### Calculated density of states near the Fermi level and Fermi velocity of crystals of space group Pmm2

The table below lists the density of states near the Fermi level and Fermi velocity of 14 crystals of space group Pmm2, as calculated with LAK in VASP 6.6.1. The crystal structures had been relaxed with r2SCAN before these calculations were made. Unlike the other columns, the mean atomic mass was taken from the formula rather than calculated.

| crystal | DOS within 0.2 eV of the Fermi level (states/eV per atom) | mean Fermi velocity (×10⁵ m/s) | mean atomic mass (u) |
|---|---|---|---|
| InBSbAs | 0.39 | 6.987 | 81 |
| CuPtMo2 | 0.51 | 4.345 | 113 |
| RhRu3 | 0.86 | 5.232 | 102 |
| In2CuAg | 0.27 | 9.566 | 100 |
| AgPtMo2 | 0.50 | 4.517 | 124 |
| NiPtMo2 | 0.72 | 3.654 | 111 |
| WMoN2 | 0.51 | 5.539 | 77 |
| CoRu3 | 0.93 | 3.846 | 91 |
| Ag3Sb | 0.28 | 8.734 | 111 |
| TaPtIrW | 0.62 | 4.327 | 188 |
| TiAl3 | 0.60 | 4.939 | 32 |
| IrRu3 | 0.78 | 6.043 | 124 |
| TiVGe2 | 0.58 | 4.585 | 61 |
| Al2CuAg | 0.22 | 8.862 | 56 |

The table showed a tendency for the Fermi velocity to be lower in crystals where the density of states near the Fermi level was higher. Compared with CuPtMo2, IrRu3 had a higher density of states near the Fermi level, 0.78 states/eV per atom against 0.51 states/eV per atom, and yet a higher Fermi velocity, 6.043 ×10⁵ m/s against 4.345 ×10⁵ m/s, contrary to the tendency. For the 4 crystals in the table that contain silver, the Fermi velocity averaged 7.920 ×10⁵ m/s. The remaining crystals averaged 4.950 ×10⁵ m/s.